Using PET-OMAD-S as implemented in UPET 0.3.1, the lattice parameter a, elastic constant C44 and estimated Vickers hardness were calculated for 11 crystals of space group I-42m that contain arsenic. The results are shown below.

| crystal | a (Å) | C44 (GPa) | estimated Vickers hardness (GPa) |
|---|---|---|---|
| In4SbAs3 | 6.1993 | 33 | 3.7 |
| In4SbAs2P | 6.1519 | 35 | 3.8 |
| In4SbAsP2 | 6.0818 | 33 | 3.9 |
| In4As3P | 6.0381 | 36 | 4.1 |
| Al4Sb3As | 6.0355 | 40 | 4.6 |
| AlIn3As4 | 5.9870 | 35 | 4.0 |
| Al4SbAs3 | 5.7986 | 46 | 5.3 |
| Al4SbAs2P | 5.7434 | 48 | 5.4 |
| GaAl3As4 | 5.6766 | 48 | 5.5 |
| Al4As3P | 5.6245 | 49 | 5.6 |
| Al4AsP3 | 5.5199 | 54 | 6.2 |

The largest lattice parameter a in the table is that of In4SbAs3, at 6.1993 Å. At the other end stands Al4AsP3, with 5.5199 Å. Here the lattice parameter a and the estimated Vickers hardness tend to move in opposite directions. Check In4As3P and AlIn3As4 for yourself. In4As3P has the larger lattice parameter a (6.0381 Å, against 5.9870 Å for AlIn3As4), yet its estimated Vickers hardness (4.1 GPa) is higher than that of AlIn3As4 (4.0 GPa).